The following table collects density of states near the Fermi level, distance to the site's neighbours and change in volume per atom for 12 point defects in crystals that contain aluminium. These are calculated values, obtained with r2SCAN using GPAW.

```
crystal     crystal structure                      defect  DOS within 0.4 eV of the Fermi level (states/eV per atom)  mean distance to neighbours (Å)  change in volume (%)
Ta3AlC2              P6_3/mmc                    16.7% Zr                                                      0.284                            2.247                   3.2
BaAl9Fe2               P6/mmm  Ni-doped, cell of 24 atoms                                                      0.418                            2.480                  -0.3
Al2Cu            antifluorite                      25% Ge                                                      0.250                            2.494                   0.2
NaAlSi                 P4/nmm  Ge-doped, cell of 24 atoms                                                      0.121                            2.606                   0.3
MgAl2Cu                  Cmcm                      25% Li                                                      0.257                            2.658                   1.9
Hf2Ti2AlN3           P6_3/mmc                    16.7% As                                                      0.347                            2.692                   7.3
Li6AlCu                 P-6m2                    5.56% Ag                                                      0.344                            2.804                  -1.8
V2AlC                P6_3/mmc                      25% Zn                                                      0.556                            2.814                   0.1
Al                        fcc  Zn-doped, cell of 27 atoms                                                      0.337                            2.816                  -0.2
Ta3Al5                 P4/mmm                      20% Si                                                      0.463                            2.822                  -1.5
NbAl10W                  P312                      10% Cd                                                      0.433                            2.877                   4.1
CaAl2             cubic Laves                      25% La                                                      0.482                            3.371                   1.5
```

Among the crystals in the table, V2AlC with 25% Zn has the highest density of states near the Fermi level (0.556 states/eV per atom), and Ge-doped NaAlSi has the lowest density of states near the Fermi level (0.121 states/eV per atom). If we compare the density of states near the Fermi level with the distance to the site's neighbours, we see a general tendency for a higher density of states near the Fermi level to come with a larger distance to the site's neighbours. The tendency is not without exceptions. Compare Ta3AlC2 with 16.7% Zr with Ge-doped NaAlSi: the density of states near the Fermi level of Ta3AlC2 with 16.7% Zr, 0.284 states/eV per atom, is higher than the 0.121 states/eV per atom of Ge-doped NaAlSi, and yet the distance to the site's neighbours of Ta3AlC2 with 16.7% Zr, 2.247 Å, is smaller than that of Ge-doped NaAlSi, 2.606 Å.